For each of 7 films that contain potassium, the mean nearest-neighbour distance, band gap and surface energy were calculated with PBEsol using Quantum ESPRESSO and are given in the table below.

```
crystal        crystal structure    film  mean nearest-neighbour distance (Å)  band gap (eV)  surface energy (J/m²)
KCl(001)               rock salt   6.2 Å                               3.0815           5.01                  0.129
KF(001)                rock salt  16.0 Å                               2.6340           5.31                  0.192
K4NiPt(11-20)               R-3m   8.0 Å                               3.1544           0.00                  0.250
K5Sr2As3(100)             I4/mmm   5.4 Å                               3.1841           0.40                  0.289
KCdSb(100)                P4/nmm  11.9 Å                               3.0750           0.16                  0.383
KCrS2(11-20)                R-3m   3.6 Å                               2.4925           0.00                  0.404
KLaNb2O6(100)              I-42m   8.5 Å                               2.0715           0.00                  1.258
```

As a rule, the surface energy is lower for the crystals whose band gap is larger. One exception is KCdSb(100) against K4NiPt(11-20): KCdSb(100) has the larger band gap (0.16 eV against 0.00 eV), yet its surface energy is higher (0.383 J/m² against 0.250 J/m²). KLaNb2O6(100) has the highest surface energy in the table, 1.258 J/m², and KCl(001) the lowest, 0.129 J/m².